Computed maximum zone-centre phonon frequency without LO shift and minimum optical phonon frequency of crystals of space group C2 that contain oxygen

For 11 crystals of space group C2 that contain oxygen, we calculated the maximum zone-centre phonon frequency without LO shift and minimum optical phonon frequency with MACE-MPA-0, using MACE 0.3.16. The results are collected in the table. Keep in mind that the mean atomic mass is given by the formula. It is not an output of the calculations.

```
crystal     mean atomic mass (u)  max. phonon at Γ, no LO shift (cm⁻¹)  min. optical phonon at Γ (cm⁻¹)
MgZn5O6                     37.3                                   518                            110.6
Ti3Se2O4                    40.6                                   734                            -27.5
CaZrTa2O8                   51.8                                   791                             96.1
LaTa2AlO8                   54.6                                   794                             82.7
Na3LiAl4O8                  19.5                                   848                             72.3
Ge3Se2O4                    48.9                                   855                            -81.1
TiSi2CO8                    20.3                                  1087                             72.7
Si3SO8                      20.4                                  1126                           -108.2
Si3Ge2O10                   26.0                                  1133                             34.2
Li4VCO6                     15.6                                  1426                             11.1
NaYC2O6                     23.2                                  1458                             96.8
```

In this table, the minimum optical phonon frequency and the maximum zone-centre phonon frequency without LO shift show no clear relation. A close minimum optical phonon frequency does not mean a close maximum zone-centre phonon frequency without LO shift. For CaZrTa2O8, the minimum optical phonon frequency is 96.1 cm⁻¹ and the maximum zone-centre phonon frequency without LO shift 791 cm⁻¹, for NaYC2O6 the minimum optical phonon frequency is 96.8 cm⁻¹ and the maximum zone-centre phonon frequency without LO shift 1458 cm⁻¹. With 110.6 cm⁻¹, the minimum optical phonon frequency of MgZn5O6 is the highest in this table. The minimum optical phonon frequency of Si3SO8, -108.2 cm⁻¹, is the lowest.

Look for negative values among the phonon frequencies below. Each one marks an imaginary frequency, and this means the structure is not stable as it stands.